Calculated maximum shift of a host atom, outward shift of the neighbours and defect formation energy for silicon vacancies

Here are 6 silicon vacancies. The columns show maximum shift of a host atom, outward shift of the neighbours and defect formation energy. These are calculated values. The method is PBEsol, and the program is VASP.

| crystal | crystal structure | defect | max. shift of a host atom (Å) | mean outward shift of neighbours (Å) | defect formation energy (eV) |
|---|---|---|---|---|---|
| Ru4Si3Ge | R3 | Si vacancy, cell of 31 atoms | 0.1 | -0.037 | 3.24 |
| W2MoSi6 | Fmmm | Si vacancy (next to 1 Mo, 5 Si and 4 W), cell of 26 atoms | 0.1 | -0.011 | 3.08 |
| Hf3Si2 | P4/mbm | Si vacancy, cell of 29 atoms | 0.0 | -0.007 | 1.47 |
| Si4PbC5 | I-4 | Si vacancy, cell of 29 atoms | 0.3 | 0.231 | 8.00 |
| MgSiO3 | C2/m | Si vacancy, cell of 29 atoms | 0.9 | 0.242 | 10.93 |
| Zr3Si3N8 | R3 | Si vacancy, cell of 27 atoms | 1.0 | 0.435 | 6.68 |

A larger outward shift of the neighbours mostly goes with a larger maximum shift of a host atom. The link is not strict. An exception is the Si vacancy in Hf3Si2 compared with the Si vacancy in Ru4Si3Ge. Its outward shift of the neighbours is larger: -0.007 Å versus -0.037 Å. Its maximum shift of a host atom is smaller: 0.0 Å versus 0.1 Å. Among these crystals, the Si vacancy in Zr3Si3N8 has the largest outward shift of the neighbours. The Si vacancy in Ru4Si3Ge has the smallest one.

All defects here carry no charge. Atoms are exchanged with the pure elements.